## Crystals of space group I-42m and their computed volume per atom, elastic constant C11, elastic constant C33 and band gap

The volume per atom, elastic constant C11, elastic constant C33 and band gap shown in the table for 8 crystals of space group I-42m are not measured but computed, using LDA as implemented in CP2K 2026.2.

| crystal | volume per atom (Å³) | C11 (GPa) | C33 (GPa) | band gap (eV) |
|---|---|---|---|---|
| Al4AsP3 | 20.552 | 128 | 127.90 | 1.3 |
| Ga4AsP3 | 20.299 | 136 | 135.93 | 1.3 |
| ZnGa2SiAs4 | 21.531 | 120 | 117.44 | 0.8 |
| GaCd2AgS4 | 22.392 | 87 | 84.78 | 0.8 |
| Al2CuAgTe4 | 27.874 | 76 | 77.73 | 0.6 |
| Cs2HgSnTe4 | 36.684 | 34 | 48.79 | 0.5 |
| In4AsP3 | 25.548 | 97 | 96.23 | 0.3 |
| Ag2HgSiTe4 | 30.175 | 66 | 64.56 | 0.0 |

The two ends of the table in elastic constant C11 are Ga4AsP3, with 136 GPa, and Cs2HgSnTe4, with 34 GPa, the former having the highest elastic constant C11 and the latter the lowest elastic constant C11. Sorting the crystals by elastic constant C11 gives exactly the same order as sorting them by elastic constant C33, without a single exception.